### Point defects in crystals that contain tellurium, substitution energy and maximum gap near the Fermi level from calculation

The table lists the substitution energy and maximum gap near the Fermi level of 8 point defects in crystals that contain tellurium, calculated with PBEsol in GPAW.

```json
[
  {"crystal": "BiSbTe3", "crystal structure": "–", "defect": "I-doped, sheet, cell of 20 atoms", "substitution energy (eV)": -0.03, "max. gap near the Fermi level (eV)": 0.6},
  {"crystal": "CdHg5Te6", "crystal structure": "P1", "defect": "Ag-doped, cell of 24 atoms", "substitution energy (eV)": 0.53, "max. gap near the Fermi level (eV)": 0.3},
  {"crystal": "Mo4Te4SeS3", "crystal structure": "–", "defect": "W-doped, sheet, cell of 48 atoms", "substitution energy (eV)": 0.42, "max. gap near the Fermi level (eV)": 1.2},
  {"crystal": "Ge4SnTe4Se", "crystal structure": "Cm", "defect": "Sb-doped, cell of 30 atoms", "substitution energy (eV)": 0.63, "max. gap near the Fermi level (eV)": 0.2},
  {"crystal": "CdTe", "crystal structure": "wurtzite", "defect": "S-doped, cell of 36 atoms", "substitution energy (eV)": -0.33, "max. gap near the Fermi level (eV)": 0.6},
  {"crystal": "Ca4Te3Se", "crystal structure": "Pm-3m", "defect": "S-doped, cell of 32 atoms", "substitution energy (eV)": -0.01, "max. gap near the Fermi level (eV)": 1.5},
  {"crystal": "ZnTe", "crystal structure": "zinc blende", "defect": "P-doped, cell of 32 atoms", "substitution energy (eV)": 0.92, "max. gap near the Fermi level (eV)": 1.3},
  {"crystal": "Sb2Te2Se", "crystal structure": "–", "defect": "P-doped, sheet, cell of 35 atoms", "substitution energy (eV)": 0.97, "max. gap near the Fermi level (eV)": 0.8}
]
```

No correlation between substitution energy and maximum gap near the Fermi level can be identified from these values. S-doped Ca4Te3Se has the largest maximum gap near the Fermi level in the table (1.5 eV), and Sb-doped Ge4SnTe4Se has the smallest maximum gap near the Fermi level (0.2 eV).

Defects are treated in the neutral charge state. Formation energies are given relative to the pure elements as reservoirs.